Calculated distance to the site's neighbours and change in volume per atom of point defects in crystals that contain zirconium

For 8 point defects in crystals that contain zirconium, the table shows the distance to the site's neighbours and change in volume per atom. These were obtained from SevenNet-l3i5 calculations in SevenNet 0.13.0.

\begin{tabular}{lrrrr}
\hline
crystal & crystal structure & defect & mean distance to neighbours (Å) & change in volume (\%) \\
\hline
ZrHf3Ti2N6 & Pm & C-doped, cell of 24 atoms & 2.2088 & 0.5 \\
ZrNi5 & F-43m & Mo-doped, cell of 24 atoms & 2.7503 & -1.7 \\
Zr3CN & R3c & S-doped, cell of 30 atoms & 2.5235 & 2.2 \\
Zr4MoC5 & R-3m & 6.67\% Se & 2.6023 & 3.9 \\
Zr6CN3 & R3 & S-doped, cell of 30 atoms & 2.5229 & 2.8 \\
Zr2NbCN2 & Imm2 & O-doped, cell of 30 atoms & 2.3717 & 0.1 \\
ZrPtSi & half-Heusler & Lu-doped, cell of 24 atoms & 2.7004 & 0.5 \\
ZrHfC2 & R-3m & Ti-doped, cell of 28 atoms & 2.2773 & -1.2 \\
\hline
\end{tabular}

In this table, the distance to the site's neighbours and the change in volume per atom show no clear relation. The change in volume per atom ranges from −1.7 % for Mo-doped ZrNi5 to 3.9 % for Zr4MoC5 with 6.67% Se.